# Crystals that contain titanium: bulk modulus, Poisson's ratio and transverse speed of sound

The table below lists 8 crystals that contain titanium with their bulk modulus, Poisson's ratio and transverse speed of sound, all calculated with PET-OMAD-S in UPET 0.3.1.

| crystal | bulk modulus (GPa) | Poisson's ratio | transverse speed of sound (km/s) |
|---|---|---|---|
| Ti3Mo3C5 (Cm) | 221.98 | 0.2512 | 4.40 |
| TiW2CN2 (Amm2) | 319.75 | 0.2594 | 3.82 |
| TiTaAl2Ru4 (R-3m) | 218.19 | 0.2777 | 3.34 |
| TiVW2N2 (Imm2) | 263.03 | 0.3044 | 3.14 |
| Li2TiCu2S4 (Cm) | 49.82 | 0.3048 | 2.62 |
| Ti2W2CN (Imm2) | 219.65 | 0.3118 | 2.92 |
| Ti4PdPt3Si2Sn2 (Cmm2) | 151.14 | 0.3199 | 2.61 |
| Ti2Zn3Rh3 (Fmmm) | 173.92 | 0.3572 | 2.47 |

Of all entries, Ti2Zn3Rh3 has the highest Poisson's ratio (0.3572), while the Poisson's ratio of Ti3Mo3C5 is lowest (0.2512). The transverse speed of sound and the Poisson's ratio tend to move in opposite directions in this table. Ti2W2CN has a higher transverse speed of sound than Li2TiCu2S4 (2.92 km/s vs. 2.62 km/s), yet the Poisson's ratio of Ti2W2CN is higher: 0.3118 vs. 0.3048. The mean Poisson's ratio is 0.2741 among the 3 crystals that contain carbon and 0.3128 among the others.